# Computed mean nearest-neighbour distance and density of crystals of three elements

This table gives computed mean nearest-neighbour distance and density for 9 crystals of three elements. The calculations used r2SCAN+rVV10 as implemented in the unnamed plane-wave code. The mean atomic mass is not a computed result. It follows directly from the chemical formula.

```
crystal   structure  mean atomic mass (u)  mean nearest-neighbour distance (Å)  density (g/cm³)
PtIrSi2      Pmc2_1                110.87                                 2.40             12.7
VNi4Mo         Pmmn                 63.61                                 2.50              9.2
GeSn2Pb5       P3m1                168.26                                 2.84              7.6
AlSbO3          R3m                 39.35                                 1.89              5.8
Co3NiSi8       C2/m                 38.35                                 2.29              5.1
YSc3O6           R3                 31.98                                 2.08              4.4
NbAlO4       Cmc2_1                 30.65                                 1.82              4.3
AlB5N6        P-62m                 13.76                                 1.48              2.4
MgBeC4         Cmmm                 13.56                                 1.49              2.0
```

Among these crystals, the density is highest for PtIrSi2 (12.7 g/cm³). It is lowest for MgBeC4 (2.0 g/cm³). In most cases, the crystals with a higher mean atomic mass also have a higher density. GeSn2Pb5 and PtIrSi2 form an exception. GeSn2Pb5 leads in mean atomic mass, with 168.26 u against 110.87 u. Its density is lower nonetheless, with 7.6 g/cm³ against 12.7 g/cm³. GeSn2Pb5 is less dense than PtIrSi2 despite its heavier atoms. The reason is the volume per atom, which is 36.95 Å³ for GeSn2Pb5 and 14.52 Å³ for PtIrSi2. Since density is the mean atomic mass divided by this volume, the extra room outweighs the extra mass.